Overview of the Debye temperature and formation energy of crystals of space group C2/m that contain silicon

Using SevenNet 0.13.0 with SevenNet-l3i5, I obtained the Debye temperature and formation energy of 8 crystals of space group C2/m that contain silicon, listed in the table below.

```
crystal        elastic Debye temperature (K)  formation energy (eV/atom)
Mg2Si2GeO8                            656.44                       −2.43
Mg4ZrSiO8                             640.77                       −2.74
ZnSiO3                                556.02                       −2.06
WMo3Si8                               510.07                       −0.48
Zn2Si2GeO8                            457.62                       −1.98
NbWSi2Ge2                             439.46                       −0.23
CoW3Si6Ge2                            414.94                       −0.22
ZrHfCo2Ni2Si4                         390.94                       −0.80
```

I obtain the highest Debye temperature for Mg2Si2GeO8, with 656.44 K, and the lowest for ZrHfCo2Ni2Si4, with 390.94 K. In general, the Debye temperature is lower where the formation energy is higher, though not in every case. This does not hold for NbWSi2Ge2 and ZrHfCo2Ni2Si4. Although the formation energy of NbWSi2Ge2 is higher (−0.23 eV/atom compared with −0.80 eV/atom), its Debye temperature of 439.46 K is higher than the 390.94 K of ZrHfCo2Ni2Si4.